# Computed volume per atom and density for a set of crystals of the CsCl type

Calculations with PBE in the unnamed code provide the volume per atom and density of 9 crystals of the CsCl type, which are set out in the table below. The mean atomic mass requires no calculation, since it is fixed by the chemical formula alone.

| crystal | volume per atom (Å³) | mean atomic mass (u) | density (g/cm³) |
|---|---|---|---|
| CuP | 13.72 | 47.26 | 5.72 |
| AlP | 15.17 | 28.98 | 3.17 |
| MgS | 17.54 | 28.18 | 2.67 |
| InPd | 18.07 | 110.62 | 10.17 |
| BiB | 18.94 | 109.89 | 9.63 |
| CdS | 19.83 | 72.23 | 6.05 |
| MoPb | 19.84 | 151.57 | 12.68 |
| BeI | 22.05 | 67.96 | 5.12 |
| CsCr | 49.90 | 92.45 | 3.08 |

There is a general tendency for the density to increase along with the mean atomic mass: a higher mean atomic mass usually goes together with a higher density. An exception can be seen in CsCr compared with CuP, since CsCr has a higher mean atomic mass (92.45 u as opposed to 47.26 u) but a lower density (3.08 g/cm³ as opposed to 5.72 g/cm³). Since density is the mean atomic mass divided by the volume per atom, the larger room taken by each atom in CsCr, 49.90 Å³ against 13.72 Å³ for CuP, makes it the less dense of the two despite its heavier atoms. Of all the crystals listed, MoPb shows the highest density (12.68 g/cm³), while the lowest density belongs to MgS (2.67 g/cm³).